The table lists the density, volume per atom and band gap of 17 crystals that contain lutetium, calculated with HSE06 in the unnamed code. The formula alone fixes the mean atomic mass, so it is not a calculated result.

```
crystal,structure,mean atomic mass (u),density (g/cm³),volume per atom (Å³),band gap (eV)
Lu2BiN,P4/nmm,143,10.8,22.026,0.000
LuBiO4,I4_1/a,75,9.7,12.726,2.483
LuYAl2O6,P4/mmm,41,7.0,9.844,4.520
Lu4GeSnTe2,I-4,143,6.2,38.133,0.777
Ba3Lu2O6,I4/mmm,78,7.2,18.030,3.892
LaLuGa2O6,R32,55,8.1,11.282,5.534
LaLu3Al4O12,Im-3m,48,8.0,10.015,4.724
Lu2AlSi2,Immm,87,7.5,19.105,0.000
Lu3N2,R-3m,111,10.9,16.800,0.000
Lu2BiP,P4/nmm,147,8.5,28.781,0.000
LuNbO4,I4_1/a,55,7.7,11.934,5.490
LuTaO4,Cmc2_1,70,8.9,13.094,5.182
Lu2SnTe,I-42d,149,6.2,40.191,0.784
LuAl2BiO6,P4/mmm,53,8.7,10.141,4.266
Lu3Si5N9O,Pbcm,45,6.4,11.583,4.062
Lu2NiO4,I4/mmm,68,9.7,11.562,2.865
LuScV2O8,I-4m2,37,5.1,12.243,4.400
```

Averaged over the 11 crystals that contain oxygen, the band gap is 4.311 eV. The remaining crystals average 0.260 eV. The band gap and the mean atomic mass largely move in opposite directions. Compare LaLuGa2O6 with LuScV2O8: LaLuGa2O6 has the larger band gap (5.534 eV versus 4.400 eV) but the higher mean atomic mass (55 u versus 37 u).